For 16 crystals of space group R3c, band gaps were calculated with r2SCAN in VASP and are tabulated below. The column of mean atomic mass follows directly from each formula.

| crystal | mean atomic mass (u) | band gap (eV) |
|---|---|---|
| LuGaO3 | 58.54 | 4.21 |
| MgTiO3 | 24.03 | 3.84 |
| NaTaO3 | 50.39 | 3.23 |
| CdTiO3 | 41.65 | 2.95 |
| AlInS3 | 47.60 | 2.21 |
| Au3PS3 | 102.58 | 1.99 |
| K3SbSe4 | 69.37 | 1.81 |
| Ag3PO3 | 57.51 | 1.33 |
| LiNbS3 | 39.21 | 1.08 |
| LiTaSe3 | 84.96 | 0.99 |
| Ag3PO4 | 52.32 | 0.95 |
| GaInS3 | 56.14 | 0.82 |
| TiRuO3 | 39.39 | 0.64 |
| Cu3AsSe3 | 71.78 | 0.50 |
| Ag3SbO4 | 63.67 | 0.00 |
| MnFeO3 | 31.76 | 0.00 |

Band gap and mean atomic mass show no clear relation in this table.